For 13 crystals that contain magnesium, the table gives the band gap and mean nearest-neighbour distance as calculated with revTPSS. The calculations were run in VASP.

```
crystal      structure  band gap (eV)  mean nearest-neighbour distance (Å)
Mg2Ge     antifluorite          0.000                                2.731
MgAlB2C2          Pmm2          0.000                                1.854
MgPdSb    half-Heusler          0.000                                2.718
MgCdTe2           P3m1          1.527                                2.819
MgAgSb    half-Heusler          0.000                                2.809
MgS           wurtzite          3.626                                2.458
MgNi3Si          Pm-3m          0.000                                2.260
KMgBi           P4/nmm          0.551                                3.229
KMgP            P4/nmm          1.892                                2.896
NaMgAs          P4/nmm          1.223                                2.794
Mg2Sn         P6_3/mmc          0.000                                2.970
SrMg2Sb2         P-3m1          0.983                                2.978
Mg4SO3           Pm-3m          3.792                                2.278
```

Knowing the mean nearest-neighbour distance of one of these crystals doesn't tell you much about its band gap. MgCdTe2 and MgAgSb have nearly the same mean nearest-neighbour distance (2.819 Å and 2.809 Å), but clearly different band gaps: 1.527 eV against 0.000 eV.